What follows is a table of distance to the site's neighbours and maximum atomic spin moment for 8 copper-doped crystals, computed with r2SCAN in the unnamed code.

| crystal | crystal structure | defect | mean distance to neighbours (Å) | max. spin moment of an atom (μB) |
|---|---|---|---|---|
| MgI2 | – | Cu-doped, sheet, cell of 36 atoms | 2.837 | 0.4 |
| FeCo2Si | Heusler | Cu-doped, cell of 32 atoms | 2.442 | 3.1 |
| ZnMoO4 | P2/c | Cu-doped, cell of 24 atoms | 2.080 | 0.7 |
| Nb2O5 | C2/c | Cu-doped, cell of 42 atoms | 1.974 | 1.1 |
| FeIr4 | I4/m | Cu-doped, cell of 30 atoms | 2.704 | 3.2 |
| CdO | rock salt | Cu-doped, cell of 32 atoms | 2.223 | 0.7 |
| AlFe3 | Fm-3m | Cu-doped, cell of 32 atoms | 2.482 | 2.7 |
| Co3Rh | Cu3Au type | Cu-doped, cell of 32 atoms | 2.536 | 2.1 |

Of the crystals in the table, Cu-doped FeIr4 has the largest maximum atomic spin moment (3.2 μB) and Cu-doped MgI2 the smallest maximum atomic spin moment (0.4 μB). The maximum atomic spin moment does not follow the distance to the site's neighbours in any obvious way in this set. The 3 crystals that contain iron have a mean maximum atomic spin moment of 3.0 μB, the others one of 1.0 μB.